For 9 films that contain strontium, we collect here the ionisation energy, band gap and electron affinity as obtained from LDA calculations carried out in VASP 6.6.1. Before these calculations, the crystal structures had been relaxed with PBEsol.

```
crystal           crystal structure                     film  ionisation energy (eV)  band gap (eV)  electron affinity (eV)
Sr2Li2TeC(100)               Pmn2_1                    8.2 Å                    2.71          0.268                     2.4
SrCaH4(010)                  Pmc2_1                    6.9 Å                    4.17          2.657                     1.5
SrCdSnH2(11-20)                P3m1                   11.9 Å                    4.48          0.323                     4.2
SrCdF4(11-20)                  R-3m                    5.9 Å                    6.83          3.778                     3.1
Sr2Ca2H7Cl(010)                   –  14 Å, Cl at the surface                    5.61          2.836                     2.8
Sr2Ca2H7F(010)                    –   14 Å, F at the surface                    4.02          2.685                     1.3
SrAl2InSb(11-20)               P3m1                    4.5 Å                    4.18          0.527                     3.7
SrSe(110)                 rock salt                   15.4 Å                    4.32          1.649                     2.7
SrHfO3(001)                    Pnma                   11.5 Å                    6.13          3.731                     2.4
```

In terms of band gap, the table spans from Sr2Li2TeC(100), at 0.268 eV, up to SrCdF4(11-20), at 3.778 eV. A larger band gap generally goes along with a higher ionisation energy in this set. Among the departures from this tendency is Sr2Ca2H7F(010). Its band gap of 2.685 eV exceeds the 0.323 eV of SrCdSnH2(11-20), whereas its ionisation energy (4.02 eV) is lower than the 4.48 eV found for SrCdSnH2(11-20).